For 10 point defects in crystals that contain oxygen, the gap between filled and empty levels and maximum atomic spin moment were calculated with PBE using GPAW 26.7.0 with local orbitals, and the results are collected in the table below. Structural relaxation was carried out separately, using PBEsol, before the properties were calculated.

```
crystal      crystal structure                                                                 defect  gap between filled and empty levels (eV)  max. spin moment of an atom (μB)
AlGa3O6                     Cm                                                               16.7% Zn                                      0.00                             0.099
InGaZnO4                   R3m                                             Cd-doped, cell of 28 atoms                                      0.00                             0.142
BAsO4                      I-4                                             Ge-doped, cell of 30 atoms                                      0.00                             0.103
MgZn2O3                 Cmc2_1                                                                16.7% N                                      0.00                             0.211
TiO2                  I4_1/amd  Ti vacancy, +2.4% biaxial strain in the (001) plane, cell of 23 atoms                                      0.06                             0.369
ScGaO3                    C2/m                                                                16.7% N                                      0.07                             0.288
SiGe2SnO8                   C2                                             Al-doped, cell of 24 atoms                                      0.13                             0.164
TiSiN2O                     Cc                                                                 25% Cl                                      0.23                             0.395
ZrHfSi2O8                  I-4                             Si vacancy (site 2 of 2), cell of 23 atoms                                      0.42                             0.433
TiSiGe2N4O2                 P1                                                                12.5% C                                      0.91                             0.241
```

For the 4 entries that contain silicon, the mean gap between filled and empty levels comes to 0.42 eV. For all other entries it is 0.02 eV. Crystals with a larger maximum atomic spin moment generally have a larger gap between filled and empty levels as well, although the trend is not without exceptions. The Ti vacancy in TiO2 and Al-doped SiGe2SnO8 go against this tendency. The Ti vacancy in TiO2 has the larger maximum atomic spin moment (0.369 μB against 0.164 μB), yet its gap between filled and empty levels is smaller (0.06 eV against 0.13 eV).